### Computed formation energy, density and volume per atom of crystals of space group C2/m

Here you find 9 crystals of space group C2/m. For each of them, the formation energy, density and volume per atom were calculated with PBEsol in VASP, and the table shows the results.

```
crystal,formation energy (eV/atom),density (g/cm³),volume per atom (Å³)
SiSn3Se8,-0.17,5.739,24.50
Mg2Bi2O7,-1.45,5.900,14.80
Y4BiAsO4,-2.79,6.262,18.66
ZnNi4O5,-0.71,6.987,9.03
Zr7HfN8,-1.97,8.207,11.75
Cu5AuSn6,-0.09,8.911,19.05
InAu7O4,0.00,11.968,18.01
CuPt,-0.11,16.043,13.38
Ni2Pt3Ru,0.01,16.641,13.37
```

The density and the formation energy tend to move together in this table, although not every pair of crystals follows the pattern. Not every pair fits. Take Zr7HfN8 (density 8.207 g/cm³, formation energy -1.97 eV/atom) and SiSn3Se8 (density 5.739 g/cm³, formation energy -0.17 eV/atom): Zr7HfN8 has the higher density, yet its formation energy is lower. The highest formation energy in the table belongs to Ni2Pt3Ru and the lowest formation energy to Y4BiAsO4.